Below you'll find linear thermal expansion coefficient at 300 K and Debye temperature for 10 crystals that contain nitrogen. These are calculated values (PET-OMAD-S, run in UPET).

```
crystal              linear thermal expansion at 300 K (×10⁻⁶/K)  elastic Debye temperature (K)
Sr5CaBi2N2 (I4/mmm)                                           12                            297
InBSbN (R3m)                                                   8                            336
NaLiN2O6 (R-3)                                                40                            415
InBAsN (R3m)                                                   8                            430
AlBSbN (R3m)                                                   4                            510
Hf3TiN4 (P4/mmm)                                               7                            533
Zr3HfN4 (Pm-3m)                                                7                            577
HfTiN2 (P4/mmm)                                                5                            600
GaAlN2 (Cm)                                                    3                            708
NbVN2 (P-6m2)                                                  5                            824
```

- Broadly, the crystals with a larger linear thermal expansion coefficient at 300 K are the ones with a lower Debye temperature, though there are exceptions.
- It doesn't hold for Zr3HfN4 and AlBSbN. With 7 ×10⁻⁶/K against 4 ×10⁻⁶/K, Zr3HfN4 has the larger linear thermal expansion coefficient at 300 K of the two, yet its Debye temperature (577 K) is higher than that of AlBSbN (510 K).
- Of all the crystals listed, NaLiN2O6 has the largest linear thermal expansion coefficient at 300 K and GaAlN2 the smallest linear thermal expansion coefficient at 300 K: 40 ×10⁻⁶/K and 3 ×10⁻⁶/K, respectively.